The Young's modulus and mean nearest-neighbour distance of 12 crystals that contain vanadium fill the table below. None of these numbers is measured. UPET computes them all with PET-MAD-S 1.6.

| crystal | structure | Young's modulus (GPa) | mean nearest-neighbour distance (Å) |
|---|---|---|---|
| MgV3Cu3Pd | P4mm | 126.40 | 2.5808 |
| V2In | I4/mmm | 168.14 | 2.6419 |
| V5Sn | Cmmm | 176.02 | 2.5500 |
| VWC | I-4m2 | 275.79 | 2.0069 |
| TiV2Si6 | C222 | 335.14 | 2.4797 |
| VPtIrRe | Pmm2 | 341.37 | 2.6809 |
| Ta5NbV2C8 | P2/m | 395.91 | 2.1806 |
| ScVC2 | R-3m | 407.10 | 2.1514 |
| VWB4 | Pmmm | 427.28 | 1.9251 |
| TaNb2V3N6 | P-6 | 465.59 | 1.9674 |
| TaV3B4 | Cm | 501.34 | 2.0358 |
| VMoC2 | Pmma | 505.68 | 2.1331 |

Crystals with a larger mean nearest-neighbour distance mostly have a lower Young's modulus. The trend does not hold for VPtIrRe and V5Sn. The mean nearest-neighbour distance of VPtIrRe (2.6809 Å) exceeds that of V5Sn (2.5500 Å), while the Young's modulus of VPtIrRe (341.37 GPa) is higher than the 176.02 GPa of V5Sn. Compare Ta5NbV2C8 with VWC and the rule fails again. The mean nearest-neighbour distance is larger for Ta5NbV2C8, 2.1806 Å rather than 2.0069 Å. The Young's modulus, however, is higher for Ta5NbV2C8: 395.91 GPa, where VWC has 275.79 GPa. No crystal here has a mean nearest-neighbour distance above that of VPtIrRe, 2.6809 Å, and none falls below that of VWB4, 1.9251 Å.